## Calculated mean nearest-neighbour distance, band gap and density of crystals of space group Fmm2 that contain selenium

For 8 crystals of space group Fmm2 that contain selenium, the mean nearest-neighbour distance, band gap and density given below were calculated at the PBEsol level using VASP 6.6.1. Mean atomic mass is included as a quantity fixed by the formula, independent of the calculations.

| crystal | mean atomic mass (u) | mean nearest-neighbour distance (Å) | band gap (eV) | density (g/cm³) |
|---|---|---|---|---|
| CuAg2AsSe4 | 83.8 | 2.441 | 0.0 | 5.856 |
| Mg2Zn2Te3Se | 80.1 | 2.568 | 1.4 | 4.605 |
| Hg4TeSeS2 | 134.1 | 2.666 | 0.0 | 9.094 |
| Mg2Cd2Te3Se | 91.9 | 2.679 | 1.3 | 4.769 |
| Mg2Hg2Te3Se | 113.9 | 2.687 | 0.5 | 5.869 |
| Mg2Pb2Te3Se | 115.6 | 2.761 | 0.7 | 5.130 |
| In4Te2SeS | 103.2 | 2.828 | 0.0 | 6.031 |
| Na4Ag3AuTe2Se2 | 85.5 | 2.873 | 0.0 | 6.190 |

Along Mg2Zn2Te3Se 1.4 eV, Mg2Cd2Te3Se 1.3 eV, Mg2Hg2Te3Se 0.5 eV, the band gap declines consistently as the varying element descends its group. As a rule, though not without exception, the crystals with a larger band gap show a lower density. The tendency does not hold for Mg2Hg2Te3Se compared with CuAg2AsSe4. Although the band gap of Mg2Hg2Te3Se is larger, 0.5 eV as opposed to 0.0 eV, its density of 5.869 g/cm³ is higher than the 5.856 g/cm³ of CuAg2AsSe4. For the 4 crystals that contain magnesium, the band gap averages 1.0 eV. The remaining crystals average 0.0 eV.